Density and mean nearest-neighbour distance of crystals that contain tellurium from calculation

For 11 crystals that contain tellurium, the following table gives the density and mean nearest-neighbour distance. These values come from calculations with PBE0, carried out in VASP 6.6.1.

| crystal | structure | density (g/cm³) | mean nearest-neighbour distance (Å) |
|---|---|---|---|
| MgSnPbTe3 | P3m1 | 6.554 | 3.0956 |
| AgBiTe2 | R-3m | 8.085 | 3.0626 |
| AlAgTe2 | I-42d | 5.271 | 2.6726 |
| LiAlCd2Te4 | I-42m | 4.903 | 2.6972 |
| Al2CuAgTe4 | I-4 | 5.245 | 2.6454 |
| NaAlCd2Te4 | I-42m | 4.690 | 2.7277 |
| AlCd2AgTe4 | I-42m | 5.477 | 2.7052 |
| HgPbTe2 | P-4m2 | 6.638 | 2.9363 |
| AlCd2AuTe4 | I-42m | 6.125 | 2.7013 |
| Ge4TeSe3 | Cmmm | 5.864 | 2.8219 |
| Pb4TeSe3 | Cmmm | 8.113 | 3.0926 |

MgSnPbTe3 stands out with a mean nearest-neighbour distance of 3.0956 Å, the largest in the table, while the mean nearest-neighbour distance of Al2CuAgTe4, at 2.6454 Å, is the smallest. The table suggests that the density follows the mean nearest-neighbour distance in the same direction, so that a larger mean nearest-neighbour distance generally goes along with a higher density. A counterexample is provided by NaAlCd2Te4, whose mean nearest-neighbour distance of 2.7277 Å is larger than the 2.6726 Å of AlAgTe2, while its density (4.690 g/cm³) is nevertheless lower than the 5.271 g/cm³ of AlAgTe2.